A table of 11 crystals of three elements is given below, with the density, mean nearest-neighbour distance, maximum zone-centre phonon frequency without LO shift and minimum optical phonon frequency of each. These quantities were computed with LDA, and VASP was used for the calculations.

```
crystal,structure,density (g/cm³),mean nearest-neighbour distance (Å),"max. phonon at Γ, no LO shift (cm⁻¹)",min. optical phonon at Γ (cm⁻¹)
NbAl2Ni,I-4m2,6.03,2.652,377.57,132.59
Ga2TeSe,R3m,5.49,2.476,294.16,51.72
Mg4Te3Se,P3m1,3.79,2.676,308.59,29.63
GeSnSe2,Cm,6.20,2.736,166.65,34.98
AlAgTe2,I-42d,5.56,2.643,317.80,35.44
Na2NiO2,Immm,3.91,2.020,619.41,151.11
AlBN2,P-6m2,2.29,1.646,1256.73,-71.27
PbSnS2,R-3m,6.73,2.870,231.94,54.90
Zn2SeS,P3m1,4.98,2.336,312.90,59.48
LaTi3B,Pm-3m,5.71,2.383,551.46,-105.65
Fe4Co3Pd,Im-3m,9.36,2.444,333.73,-117.08
```

In general, the maximum zone-centre phonon frequency without LO shift tends to be lower where the mean nearest-neighbour distance is larger. This is a tendency, not a strict rule. The trend does not hold everywhere. Compared with Zn2SeS, NbAl2Ni has a larger mean nearest-neighbour distance (2.652 Å against 2.336 Å), but its maximum zone-centre phonon frequency without LO shift is higher (377.57 cm⁻¹ against 312.90 cm⁻¹). The smallest mean nearest-neighbour distance in this set, 1.646 Å, belongs to AlBN2, and the largest mean nearest-neighbour distance, 2.870 Å, belongs to PbSnS2. A negative entry in this phonon table should be read as an imaginary frequency. When an imaginary frequency is found, the structure is taken to be unstable in this form.